This table contains 9 single layers with their band gap, electron affinity and ionisation energy, calculated with HSE06 in VASP 6.6.1. Crystal structures were relaxed with PBEsol before these calculations.

| crystal | band gap (eV) | electron affinity (eV) | ionisation energy (eV) |
|---|---|---|---|
| ZnCdCl4 | 5.7 | 3.018 | 8.74 |
| CdGeBr6 | 2.7 | 5.064 | 7.78 |
| GeIBr | 2.7 | 3.683 | 6.36 |
| Na2ReI4Br2 | 2.5 | 4.627 | 7.09 |
| BiSBr | 2.4 | 4.861 | 7.30 |
| W2MoTe6 | 1.6 | 3.414 | 5.06 |
| Sn4TeSe4S3 | 1.4 | 5.070 | 6.43 |
| HfPtSe2S2 | 1.2 | 4.734 | 5.92 |
| HfSn3Se8 | 0.6 | 5.675 | 6.30 |

The largest value of band gap belongs to ZnCdCl4 (5.7 eV), the smallest to HfSn3Se8 (0.6 eV). In most cases, the higher the ionisation energy, the larger the band gap.

One exception: ionisation energy is 7.30 eV for BiSBr and 6.36 eV for GeIBr, while band gap is 2.4 eV for BiSBr and 2.7 eV for GeIBr, so the band gap of BiSBr is smaller despite its higher ionisation energy. The tendency also fails for HfSn3Se8 relative to W2MoTe6. With ionisation energy values of 6.30 eV and 5.06 eV, HfSn3Se8 has the higher ionisation energy, whereas its band gap of 0.6 eV is smaller than the value of 1.6 eV for W2MoTe6. Crystals that contain selenium (3 entries) have a mean band gap of 1.1 eV, the others one of 2.9 eV. GeIBr and HfSn3Se8 have nearly the same ionisation energy (6.36 eV and 6.30 eV) but clearly different band gap (2.7 eV and 0.6 eV).